For 17 selenium vacancies in crystals that contain selenium, the maximum shift of a host atom, maximum gap near the Fermi level and outward shift of the neighbours were calculated with r2SCAN+D3(BJ) in the unnamed plane-wave code. The results are given in the following table.

\begin{tabular}{lrrrrr}
\hline
crystal & crystal structure & defect & max. shift of a host atom (Å) & max. gap near the Fermi level (eV) & mean outward shift of neighbours (Å) \\
\hline
MoSe2 & P6\_3/mmc & Se vacancy, cell of 23 atoms & 0.05 & 0.28 & -0.04 \\
Zr2TiSe4S2 & P3m1 & Se vacancy (site 4 of 4), cell of 35 atoms & 0.03 & 0.31 & 0.02 \\
Hf4TiSe10 & P-3m1 & Se vacancy (site 4 of 5), cell of 59 atoms & 0.33 & 0.32 & 0.31 \\
WMo3Se8 & P-6m2 & Se vacancy (site 3 of 4), cell of 35 atoms & 0.07 & 0.33 & -0.02 \\
Bi2Sb2Te3Se3 & R3m & Se vacancy (site 2 of 3), cell of 29 atoms & 0.59 & 0.38 & -0.11 \\
MoSeS & P-6m2 & Se vacancy, cell of 23 atoms & 0.06 & 0.39 & -0.05 \\
Sb2Se3 & Pnma & Se vacancy (2-fold site), cell of 39 atoms & 0.18 & 0.42 & -0.18 \\
Se & P3\_221 & Se vacancy, cell of 26 atoms & 0.41 & 0.45 & -0.33 \\
WMoSe2S2 & P3m1 & Se vacancy (site 2 of 4), cell of 35 atoms & 0.07 & 0.48 & -0.06 \\
Mo2SeS3 & Pm & Se vacancy, cell of 35 atoms & 0.11 & 0.51 & -0.02 \\
Bi2TeSe2 & R-3m & Se vacancy, cell of 34 atoms & 0.13 & 0.54 & -0.11 \\
Sb6Te4Se4S & Cm & Se vacancy (3-fold site), cell of 29 atoms & 0.60 & 0.63 & -0.19 \\
W2Se3S & P3m1 & Se vacancy (site 1 of 3), cell of 23 atoms & 0.09 & 0.68 & -0.08 \\
WSeS & Pm & Se vacancy (site 3 of 4), cell of 23 atoms & 0.09 & 0.69 & -0.07 \\
InSe & R3m & Se vacancy (site 1 of 2), cell of 27 atoms & 0.36 & 0.87 & -0.32 \\
AlGa7Se5S3 & P3m1 & Se vacancy (site 1 of 5), cell of 47 atoms & 0.33 & 0.87 & -0.32 \\
Al4Se3S & P3m1 & Se vacancy (site 1 of 3), cell of 31 atoms & 0.21 & 0.90 & -0.20 \\
\hline
\end{tabular}

The largest maximum shift of a host atom in the table belongs to the Se vacancy in Sb6Te4Se4S (0.60 Å). The smallest belongs to the Se vacancy in Zr2TiSe4S2 (0.03 Å). A tendency is apparent: where the outward shift of the neighbours is larger, the maximum shift of a host atom is usually smaller.

This does not hold for the Se vacancy in Hf4TiSe10 and the Se vacancy in WMoSe2S2. The outward shift of the neighbours is 0.31 Å for the Se vacancy in Hf4TiSe10 and -0.06 Å for the Se vacancy in WMoSe2S2, whereas the maximum shift of a host atom is 0.33 Å for the Se vacancy in Hf4TiSe10 and 0.07 Å for the Se vacancy in WMoSe2S2, so that the maximum shift of a host atom of the Se vacancy in Hf4TiSe10 is larger. For the 3 crystals in the table that contain antimony, the mean maximum shift of a host atom amounts to 0.46 Å. The remaining crystals average 0.17 Å.